Crystals of space group Imm2: volume per atom, minimum direct gap and density

Here are 15 crystals of space group Imm2 with their volume per atom, minimum direct gap and density. The values come from optB88-vdW calculations run in CP2K 2026.2. The mean atomic mass isn't a calculated result. It follows directly from the formula.

```
crystal,volume per atom (Å³),mean atomic mass (u),minimum direct gap (eV),density (g/cm³)
W2TeSe3,23.021,122.03,0.86,8.8
WMo3Se8,21.546,91.95,1.21,7.1
Sc2GeTe2Se2,27.104,82.24,0.43,5.0
W3MoS8,18.297,75.33,1.59,6.8
Ge3SnSe2S2,24.194,69.83,0.61,4.8
TaReMo2S8,18.385,67.96,1.37,6.1
Ga5As4P,23.448,67.93,0.16,4.8
GaIn2P3,24.728,65.38,0.45,4.4
WMo3S8,18.486,60.68,1.49,5.5
SiGe,22.093,50.36,0.63,3.8
YScInN3,13.159,48.45,1.54,6.1
Al5As4P,22.985,46.56,1.71,3.4
Si3Ge2,21.774,45.90,0.94,3.5
Al2GaP3,20.932,36.10,2.10,2.9
YScAlN3,11.738,33.81,1.21,4.8
```

Broadly, the crystals with a larger volume per atom are the ones with a smaller minimum direct gap, though there are exceptions. It doesn't hold for Al5As4P and YScAlN3. With 22.985 Å³ against 11.738 Å³, Al5As4P has the larger volume per atom of the two, yet its minimum direct gap (1.71 eV) is larger than that of YScAlN3 (1.21 eV).

The same thing happens with Al2GaP3 and YScInN3. The volume per atom of Al2GaP3 is larger than that of YScInN3 (20.932 Å³ vs. 13.159 Å³), yet its minimum direct gap is larger (2.10 eV vs. 1.54 eV). W2TeSe3 and Al5As4P have nearly the same volume per atom (23.021 Å³ and 22.985 Å³), but clearly different values of minimum direct gap: 0.86 eV and 1.71 eV.